Computed Debye temperature and elastic constant C33 across crystals of space group P3m1

Calculated Debye temperature and elastic constant C33 for 9 crystals of space group P3m1 (SevenNet-0, SevenNet).

| crystal | elastic Debye temperature (K) | C33 (GPa) |
|---|---|---|
| Ag2AuSn | 94.28 | 112.96 |
| CuAgCl2 | 150.61 | 76.74 |
| AlCuTe2 | 192.62 | 79.27 |
| Zn3TeSeS | 224.52 | 97.00 |
| NbW2CN2 | 411.55 | 719.72 |
| TiNbC | 459.43 | 263.06 |
| HfTiNbN3 | 464.93 | 348.34 |
| VMo7N8 | 598.38 | 672.02 |
| NbSi7C8 | 803.51 | 406.13 |

There is a general tendency here for a higher Debye temperature to go with a higher elastic constant C33. AlCuTe2 goes against this: its Debye temperature is higher than that of Ag2AuSn (192.62 K against 94.28 K), yet its elastic constant C33 of 79.27 GPa is lower than the 112.96 GPa of Ag2AuSn. These calculations do not show whether all of these crystals can be made. Some exist only on paper.